This table records the calculated density and elastic constant C33 for 10 crystals that contain nitrogen. All calculations were done with MACE-MPA-0 in MACE.

| crystal | structure | density (g/cm³) | C33 (GPa) |
|---|---|---|---|
| Ti4CrAlN2 | P-6m2 | 4.821 | 276.87 |
| AlGa2SbAs2N2 | P3m1 | 5.428 | 108.35 |
| AlIn3N4 | P3m1 | 6.021 | 255.25 |
| VMnN | I-4m2 | 6.717 | 83.73 |
| GdY2N3 | P-3m1 | 6.918 | 320.64 |
| ZnCd2N2 | I4/mmm | 7.071 | 190.09 |
| ZrNbN | P3m1 | 7.428 | 283.05 |
| LuInN2 | P4/mmm | 10.122 | 326.81 |
| TaVN2 | P-6m2 | 10.851 | 529.68 |
| TaW2CN2 | P3m1 | 15.642 | 547.38 |

Of the crystals in the table, TaW2CN2 had the highest density, at 15.642 g/cm³, and Ti4CrAlN2 the lowest density, at 4.821 g/cm³. Crystals with a higher density mostly had a higher elastic constant C33 as well. VMnN did not follow this tendency. Its density was higher than that of Ti4CrAlN2 (6.717 g/cm³ against 4.821 g/cm³), yet its elastic constant C33 was lower, at 83.73 GPa against 276.87 GPa. The 3 crystals that contain aluminium had a mean density of 5.423 g/cm³, against 9.250 g/cm³ for the remaining crystals.